# Crystals of space group P-4: lattice parameter c, longitudinal speed of sound, Poisson's ratio and volume per atom

Calculations with PET-OMAD-S in UPET provided the lattice parameter c, longitudinal speed of sound, Poisson's ratio and volume per atom of the 6 crystals of space group P-4 in the table.

```
crystal       c (Å)  longitudinal speed of sound (km/s)  Poisson's ratio  volume per atom (Å³)
ZnHgSiSe2S2  11.251                                3.49             0.28                  22.6
GaCuSeS      10.781                                4.76             0.32                  19.8
Hf3Si5C8      9.082                                6.41             0.34                  12.2
Ta3Si5C8      9.032                                6.73             0.32                  11.8
Ti3Si5C8      8.957                                9.24             0.32                  11.3
Zn4Si3GeN8    8.423                                8.05             0.27                  10.5
```

- Sorted by lattice parameter c, the crystals appear in exactly the same order as when sorted by volume per atom.
- Among the listed crystals, the volume per atom is largest for ZnHgSiSe2S2 (22.6 Å³) and smallest for Zn4Si3GeN8 (10.5 Å³).
- Grouping the table by whether the crystals contain carbon gives a mean volume per atom of 11.8 Å³ for those 3 crystals and 17.6 Å³ for the others.

The calculations give no information on the synthesizability of all of these crystals. Several exist only as computed structures.